# Band gaps of crystals that contain sodium

The table lists the band gaps of 16 crystals that contain sodium, calculated with LDA in ABINIT. Prior to these calculations, all structures were relaxed with PBEsol. The mean atomic mass listed in the table is obtained from the formula and does not depend on the calculations.

| crystal | band gap (eV) | mean atomic mass (u) |
|---|---|---|
| BaNaZrNbO6 (F-43m) | 2.309 | 44.04 |
| Na3TaNb2O9 (Amm2) | 2.070 | 38.65 |
| Na2LiN3O6 (Imm2) | 2.014 | 15.91 |
| NaAsF4 (Cmcm) | 4.494 | 28.98 |
| Na4H3F (P4/mmm) | 3.599 | 14.25 |
| NaYAsBr (P4/mmm) | 0.000 | 66.68 |
| NaNO2 (Imm2) | 2.284 | 17.25 |
| NaReO4 (I4_1/a) | 3.488 | 45.53 |
| Na3AsS4 (P-43m) | 2.577 | 34.02 |
| NaZnP (half-Heusler) | 0.503 | 39.78 |
| NaTaO3 (P4/mbm) | 2.261 | 50.39 |
| BaNaHfNbO6 (F-43m) | 2.429 | 52.77 |
| Na3ScIn2S6 (C2/m) | 1.663 | 44.66 |
| Na3TaS4 (P-43m) | 3.152 | 47.27 |
| NaNbN2 (R-3m) | 0.998 | 35.98 |
| NaSbN2 (R-3m) | 1.572 | 43.19 |

Band gap and mean atomic mass do not appear to be related in any clear way here.